# The minimum direct gap and effective electron mass of crystals of four elements compared

The minimum direct gap and effective electron mass of 13 crystals of four elements were calculated with LAK in VASP, and the results are collected in the following table. Before these calculations, the structures were relaxed with r2SCAN, a different method. The mean atomic mass is fixed by the formula, so it is not among the calculated results.

| crystal | mean atomic mass (u) | minimum direct gap (eV) | electron mass (mₑ) |
|---|---|---|---|
| Ca6Bi3Br2Cl (P31m) | 89 | 1.259 | 0.250 |
| SrAgSBr (P4/nmm) | 77 | 2.068 | 0.366 |
| Sr2MgPb2O7 (P-42_1m) | 60 | 1.861 | 0.413 |
| ZrHf2GeO8 (Cmmm) | 54 | 3.212 | 0.783 |
| AlGaIn4N6 (Cm) | 53 | 1.144 | 0.133 |
| Hf2SiSnO8 (I-4m2) | 53 | 4.406 | 0.576 |
| BaSrZr2O6 (Pmm2) | 50 | 4.256 | 0.539 |
| Ba3ZrTi2O9 (Cmm2) | 50 | 3.013 | 0.727 |
| CsRb2ScF6 (I4/m) | 46 | 6.787 | 0.511 |
| NaAuC2N2 (R-3) | 45 | 1.969 | 0.300 |
| Zr2HfTiO8 (C222) | 45 | 3.545 | 0.992 |
| CdGe2SnO7 (C2) | 44 | 2.973 | 0.277 |
| K2PO3F (Pnma) | 25 | 5.141 | 0.516 |

The effective electron mass ranges from 0.133 mₑ for AlGaIn4N6 up to 0.992 mₑ for Zr2HfTiO8. As a rule, though not without exceptions, a larger effective electron mass goes together with a larger minimum direct gap in this table.

A case that runs against it is ZrHf2GeO8, whose effective electron mass of 0.783 mₑ exceeds the 0.511 mₑ of CsRb2ScF6, while its minimum direct gap of 3.212 eV is smaller than the value for CsRb2ScF6, 6.787 eV. The same kind of reversal occurs for Sr2MgPb2O7 relative to CdGe2SnO7. Here Sr2MgPb2O7 is the crystal with the larger effective electron mass, 0.413 mₑ as opposed to 0.277 mₑ, while its minimum direct gap turns out to be smaller than that of CdGe2SnO7 (1.861 eV against 2.973 eV).